For this exercise I calculated the mean nearest-neighbour distance and density of 18 crystals that contain cadmium with PBE, running VASP 6.6.1, and collected the results in the table below. Only the mean atomic mass is not a calculated result here. The formula determines it.

| crystal | mean atomic mass (u) | mean nearest-neighbour distance (Å) | density (g/cm³) |
|---|---|---|---|
| Mg6Cd2CN (P4/mmm) | 40 | 2.38 | 3.8 |
| Mg3CdCo2Te6 (Pm) | 89 | 2.70 | 4.6 |
| Cd2SeSO8 (Pm) | 39 | 1.70 | 4.7 |
| ZnCdSeS (P-4m2) | 72 | 2.47 | 4.8 |
| Mg2CdO3 (Immm) | 35 | 2.13 | 5.2 |
| MgCd2O3 (Cm) | 50 | 2.09 | 5.4 |
| Cd3Te2Se (Cm) | 112 | 2.76 | 5.5 |
| Ga2CdSe4 (spinel) | 81 | 2.64 | 5.5 |
| Li4Cd2PdSn (P4/mmm) | 60 | 2.78 | 5.8 |
| Zn2CdO3 (Cm) | 49 | 2.03 | 5.8 |
| ZnCd2HgTe2Se2 (Pm) | 113 | 2.65 | 6.0 |
| Cd2Hg2SeS3 (P3m1) | 100 | 2.60 | 6.0 |
| Cd3Hg3Se2S4 (P3m1) | 102 | 2.60 | 6.1 |
| MgZn2Cd2Te5 (C2/m) | 102 | 2.90 | 6.4 |
| Cd4Te2SeS (P2/m) | 102 | 2.89 | 6.7 |
| Cd3Pb3Se4S2 (P4mm) | 112 | 2.81 | 7.1 |
| CdNi3N (Pm-3m) | 60 | 2.09 | 8.7 |
| Ga2Cd3Pt3 (Pm) | 133 | 2.64 | 11.0 |

As a rule, where the mean atomic mass is higher, the mean nearest-neighbour distance is larger too. Among the exceptions I count Cd3Hg3Se2S4 and Li4Cd2PdSn. Here the crystal with the higher mean atomic mass, Cd3Hg3Se2S4 (102 u against 60 u), has the smaller mean nearest-neighbour distance (2.60 Å against 2.78 Å). Another pair that breaks the pattern is Ga2Cd3Pt3 and MgZn2Cd2Te5. Of the two, Ga2Cd3Pt3 has the higher mean atomic mass (133 u against 102 u), but its mean nearest-neighbour distance of 2.64 Å is smaller than the 2.90 Å found for MgZn2Cd2Te5. The largest mean nearest-neighbour distance in the table belongs to MgZn2Cd2Te5 (2.90 Å), the smallest to Cd2SeSO8 (1.70 Å).

Measured volumes are usually slightly smaller than those from PBE, and measured densities correspondingly slightly higher.